rev-vdW-DF2 calculations performed in Quantum ESPRESSO 7.5 provide the mean nearest-neighbour distance and density of states near the Fermi level of the 8 single layers collected here.

| crystal | mean nearest-neighbour distance (Å) | DOS within 0.2 eV of the Fermi level (states/eV per atom) |
|---|---|---|
| BaSnTeSe2 | 2.9750 | 1.23 |
| SrSnTeSe2 | 2.9097 | 1.05 |
| CaSnTeSe2 | 2.8366 | 0.88 |
| GeTeSe | 2.7014 | 0.87 |
| ReTeSe | 2.6022 | 0.70 |
| TiPbTe3 | 2.8769 | 0.55 |
| Ti2PTe2 | 2.5968 | 0.48 |
| TiSe2 | 2.5536 | 0.28 |

Among these crystals, BaSnTeSe2 has the highest density of states near the Fermi level (1.23 states/eV per atom) and TiSe2 the lowest density of states near the Fermi level (0.28 states/eV per atom). Mean nearest-neighbour distance and density of states near the Fermi level are positively correlated in this set: crystals whose mean nearest-neighbour distance is larger mostly have a higher density of states near the Fermi level. The trend does not hold for TiPbTe3 and GeTeSe. Although the mean nearest-neighbour distance of TiPbTe3, 2.8769 Å, is larger than that of GeTeSe, 2.7014 Å, the density of states near the Fermi level of TiPbTe3 (0.55 states/eV per atom) is lower than that of GeTeSe (0.87 states/eV per atom). Among the entries, 3 crystals contain titanium. Their mean density of states near the Fermi level is 0.44 states/eV per atom, against 0.95 states/eV per atom for the rest of the table.